# Calculated outward shift of the neighbours and maximum shift of a host atom of point defects in crystals that contain selenium

The calculations covered 15 point defects in crystals that contain selenium. They were done in LAMMPS with Stillinger-Weber. The table records the outward shift of the neighbours and maximum shift of a host atom for each.

```
crystal,crystal structure,defect,mean outward shift of neighbours (Å),max. shift of a host atom (Å)
Zn2TeSe,P3m1,"Zn vacancy (next to 4 Se), cell of 31 atoms",-0.2,0.628
Cd4Te3Se,P3m1,"Cd vacancy (site 4 of 4), cell of 31 atoms",-0.5,0.590
HgSe,zinc blende,"Hg-on-Se antisite, cell of 32 atoms",0.3,0.347
Cd2HgSeS2,P3m1,"Hg-on-Se antisite, +1.6% biaxial strain in the (0001) plane, cell of 24 atoms",0.2,0.199
Zn7HgSe2S6,Cm,"Zn-on-S antisite (site 5 of 6), cell of 32 atoms",0.1,0.176
Cd4Te2SeS,R3m,"Te-on-S antisite, cell of 32 atoms",0.2,0.173
Zn3Cd3SeS5,Cm,"Zn-on-Cd antisite (next to 4 S), cell of 24 atoms",-0.1,0.141
Zn3Te2Se,I-4m2,"Te-on-Se antisite, cell of 30 atoms",0.1,0.132
Zn3Cd3TeSe3S2,P31m,"Te-on-Se antisite, cell of 36 atoms",0.1,0.130
ZnCd3Te3Se,R3m,"Cd-on-Zn antisite, cell of 32 atoms",0.1,0.125
ZnCdTeSe,R3m,"Cd-on-Zn antisite, cell of 28 atoms",0.1,0.116
Zn2Cd2SeS3,P3m1,"S-on-Se antisite, cell of 32 atoms",-0.1,0.066
Cd6Se5S,P3m1,"S-on-Se antisite (site 3 of 5), cell of 36 atoms",-0.1,0.065
Cd2SeS,P3m1,"Se-on-S antisite (site 1 of 2), cell of 32 atoms",0.1,0.058
Cd2HgSe3,P3m1,"Cd vacancy (site 2 of 2), cell of 23 atoms",0.0,0.004
```

The maximum shift of a host atom ranged from 0.004 Å for the Cd vacancy in Cd2HgSe3 to 0.628 Å for the Zn vacancy in Zn2TeSe. No clear pattern connected outward shift of the neighbours with maximum shift of a host atom among these crystals. Among the crystals that contain cadmium, 11 in all, the maximum shift of a host atom averaged 0.152 Å. The remaining crystals averaged 0.321 Å.